Maximum gap near the Fermi level and distance to the site's neighbours for point defects in crystals that contain selenium

The table lists 10 point defects in crystals that contain selenium with their maximum gap near the Fermi level and distance to the site's neighbours, calculated with rev-vdW-DF2 in VASP.

| crystal | crystal structure | defect | max. gap near the Fermi level (eV) | mean distance to neighbours (Å) |
|---|---|---|---|---|
| ZrSe2 | CdI2 type | Lu-doped, cell of 27 atoms | 0.205 | 2.7679 |
| GeSb2Se4 | R3m | Sn-doped, cell of 28 atoms | 0.219 | 2.9495 |
| W2TeSe3 | P3m1 | 16.7% Cl | 0.236 | 2.6144 |
| Sb2Te2Se | R3m | Sn-doped, cell of 35 atoms | 0.278 | 3.0473 |
| MoTeSe | P-3m1 | P-doped, +1.2% biaxial strain in the (0001) plane, cell of 24 atoms | 0.334 | 2.4291 |
| WMoTe2Se2 | P-6m2 | As-doped, cell of 24 atoms | 0.398 | 2.5587 |
| WMoTeSe3 | P3m1 | 16.7% Sb | 0.435 | 2.7934 |
| SnSeS | Pm | 12.5% I | 0.444 | 3.0581 |
| WTeSe | P-6m2 | Nb-doped, −0.5% biaxial strain in the (0001) plane, cell of 24 atoms | 0.474 | 2.7712 |
| W3MoSe4S4 | Pm | Cl-doped, cell of 24 atoms | 0.709 | 2.5188 |

Cl-doped W3MoSe4S4 has the largest maximum gap near the Fermi level (0.709 eV) and Lu-doped ZrSe2 the smallest maximum gap near the Fermi level (0.205 eV). No tendency linking the distance to the site's neighbours to the maximum gap near the Fermi level can be made out from these values. Mean maximum gap near the Fermi level: 0.469 eV for the 4 crystals that contain molybdenum, 0.309 eV for all others.